### Screening crystals that contain germanium by density, minimum direct gap and volume per atom

This screening covered 9 crystals that contain germanium. Their density, minimum direct gap and volume per atom were computed with PW91 in GPAW and are collected in the table. Unlike the other columns, the mean atomic mass comes from the formula alone, not from the calculations.

```
crystal          density (g/cm³)  minimum direct gap (eV)  volume per atom (Å³)  mean atomic mass (u)
GeO2 (rutile)               5.94                      1.1                  9.74                 34.88
GeO2 (I4_1/amd)             5.33                      2.5                 10.86                 34.88
GeO2 (P3_121)               4.03                      3.2                 14.36                 34.88
SiGeO4 (I-4)                2.87                      4.6                 15.91                 27.45
Si3Ge (R3m)                 3.07                      1.0                 21.22                 39.22
Si2Ge (Imm2)                3.32                      1.1                 21.49                 42.93
SiGe (wurtzite)             3.80                      0.4                 22.02                 50.36
SiGe (Pmma)                 3.80                      0.6                 22.02                 50.36
GeTe (R3m)                  5.94                      0.8                 27.98                100.11
```

SiGeO4 has the largest minimum direct gap in the set, at 4.6 eV, while the smallest minimum direct gap belongs to SiGe (wurtzite), at 0.4 eV. Sorting the table by minimum direct gap shows the mean atomic mass mostly decreasing as the minimum direct gap increases. The trend has exceptions. GeTe has a larger minimum direct gap than SiGe (wurtzite) (0.8 eV against 0.4 eV), yet its mean atomic mass, 100.11 u, is higher than that of SiGe (wurtzite), 50.36 u.